Each of the 10 crystals of three elements in this table comes with its linear thermal expansion coefficient at 300 K, effective hole mass, volume per atom and bulk modulus, as calculated with PBEsol in VASP 6.6.1.

| crystal | structure | linear thermal expansion at 300 K (×10⁻⁶/K) | hole mass (mₑ) | volume per atom (Å³) | bulk modulus (GPa) |
|---|---|---|---|---|---|
| Al2GaP3 | I-4m2 | 4 | 0.296 | 20.4 | 86 |
| Cd4Te3S | P-43m | 5 | 0.142 | 31.7 | 46 |
| HfPtGe | half-Heusler | 7 | 0.326 | 18.9 | 166 |
| Cd3HgS4 | Cm | 3 | 0.223 | 25.0 | 61 |
| Ga3InP4 | P-43m | 5 | 0.200 | 21.3 | 79 |
| CuBTe2 | I-42d | 8 | 0.210 | 21.2 | 79 |
| AlIn2N3 | P-3m1 | 10 | 0.636 | 11.1 | 202 |
| ScAuSi | half-Heusler | 9 | 0.358 | 19.1 | 118 |
| VCoSi | half-Heusler | 6 | 0.670 | 12.9 | 209 |
| Mg4Te3Se | P-43m | 4 | 0.416 | 31.4 | 39 |

No crystal in the table exceeds the bulk modulus of VCoSi, at 209 GPa, and none falls below that of Mg4Te3Se, at 39 GPa. The bulk modulus generally moves against the volume per atom. Crystals with a larger volume per atom mostly show a lower bulk modulus, even if not all of them do. Cd4Te3S and Mg4Te3Se go against this trend. Cd4Te3S has the larger volume per atom (31.7 Å³ against 31.4 Å³), yet its bulk modulus is higher, at 46 GPa against 39 GPa. Split the table in two. The 3 crystals that contain tellurium average 55 GPa in bulk modulus, the others 132 GPa.